Using VASP with PBE, we computed the net spin moment per atom and formation energy of 10 crystals of space group Pm, and the table reports the results.

```
crystal,net moment per atom (μB),formation energy (eV/atom)
MnCoSb2As2,0.34,-0.152
Fe3NiSbAs7,0.08,-0.212
Cr2Cu9Sb3,0.00,0.140
Co3IrSiGe,0.28,-0.274
Hf3MoSi4,0.07,-0.634
NbNi3P2,0.00,-0.658
Fe5Ni3B4,0.87,-0.259
Fe3OsB4,0.55,-0.260
Mn3FeP4,0.57,-0.632
Ce2LuYO6,0.20,-3.414
```

Within this table, the formation energy and the net spin moment per atom show no clear relation. A mean net spin moment per atom of 0.52 μB is found for the 4 crystals that contain iron, compared with 0.15 μB for the rest.